# Crystals that contain mercury compared by effective hole mass and band gap

In this section we look at 10 crystals that contain mercury, whose effective hole mass and band gap were calculated with WC in GPAW 26.7.0 and are given in the table below. The geometries entering these calculations come from a prior relaxation with PBEsol. The mean atomic mass in the table is not a result of the calculations but follows directly from the formula.

| crystal | hole mass (mₑ) | band gap (eV) | mean atomic mass (u) |
|---|---|---|---|
| Mg2ZnHg2Te5 (Cm) | 0.2 | 0.637 | 115.3 |
| Mg3HgTe2SeS (P3m1) | 0.2 | 0.415 | 80.0 |
| Cd2HgS3 (P3m1) | 0.1 | 0.313 | 86.9 |
| Be2HgS3 (P3m1) | 0.5 | 1.050 | 52.5 |
| Zn2HgS3 (P3m1) | 0.3 | 0.616 | 71.3 |
| ZnCd2HgTe4 (Cm) | 0.1 | 0.314 | 125.1 |
| Mg2HgS3 (P3m1) | 0.4 | 1.005 | 57.6 |
| Ag6HgCl8 (Fm-3m) | 0.7 | 0.753 | 75.4 |
| Cd4HgS5 (Imm2) | 0.2 | 0.622 | 81.1 |
| Mg5HgTeSe5 (P3m1) | 0.4 | 0.584 | 70.4 |

The table suggests that the effective hole mass generally runs against the mean atomic mass: crystals whose mean atomic mass is higher mostly have an effective hole mass that is smaller. The tendency does not hold for Ag6HgCl8 and Mg2HgS3. With a higher mean atomic mass (75.4 u against 57.6 u), Ag6HgCl8 still has a larger effective hole mass (0.7 mₑ against 0.4 mₑ).